Each of the 8 crystals of space group P2/m that contain silicon in this table comes with its lattice parameter a and lattice parameter b, as calculated with PBEsol in SIESTA 5.4.2.

| crystal | a (Å) | b (Å) |
|---|---|---|
| Cd4SiSnO8 | 5.564 | 3.09 |
| CuAu3Si4 | 5.325 | 3.86 |
| Mg4SiSnO8 | 5.165 | 2.98 |
| Zr4Si3Ge | 4.881 | 3.92 |
| Hf4Si3Ge | 4.766 | 3.88 |
| Ti3SiO8 | 4.484 | 2.88 |
| ZrSi2GeO8 | 4.428 | 2.89 |
| Ti4Si3Ge | 4.289 | 3.62 |

In this set, the lattice parameter b does not follow the lattice parameter a in any obvious way. No crystal in the table exceeds the lattice parameter a of Cd4SiSnO8, at 5.564 Å, and none falls below that of Ti4Si3Ge, at 4.289 Å.